Crystals that contain platinum: density of states near the Fermi level and Fermi velocity

We calculated the density of states near the Fermi level and Fermi velocity of 12 crystals that contain platinum. The method was SCAN, and the program was GPAW. Structural relaxation was done separately, using PBEsol. Unlike the other columns, the mean atomic mass is not computed. It is fixed by the composition.

```
crystal      structure  DOS within 0.2 eV of the Fermi level (states/eV per atom)  mean Fermi velocity (×10⁵ m/s)  mean atomic mass (u)
Ga2Pt     antifluorite                                                       0.35                           11.27                111.51
Cd2Pt     antifluorite                                                       0.29                           10.96                139.97
PtSn         NiAs type                                                       0.33                           10.52                156.90
Al2Pt     antifluorite                                                       0.37                           10.51                 83.01
PtSn2         fluorite                                                       0.30                            9.16                144.17
Cu3Pt       Cu3Au type                                                       0.43                            6.12                 96.43
VPt2              Immm                                                       0.63                            5.06                147.03
CoPt         CsCl type                                                       0.71                            4.93                127.01
CoPt            P4/mmm                                                       0.72                            4.69                127.01
FePt         CsCl type                                                       1.05                            3.91                125.46
VPtSi     half-Heusler                                                       0.54                            2.29                 91.37
MnAlFePt         F-43m                                                       0.56                            1.76                 83.21
```

Density of states near the Fermi level and Fermi velocity tend to move in opposite directions. Where the density of states near the Fermi level is higher, the Fermi velocity is usually lower. CoPt (CsCl type) and VPtSi run against this trend. CoPt (CsCl type) has the higher density of states near the Fermi level (0.71 states/eV per atom against 0.54 states/eV per atom). Yet its Fermi velocity is higher, at 4.93 ×10⁵ m/s against 2.29 ×10⁵ m/s. The Fermi velocity of Ga2Pt is the highest in this set, at 11.27 ×10⁵ m/s. At the other end, MnAlFePt has a Fermi velocity of 1.76 ×10⁵ m/s.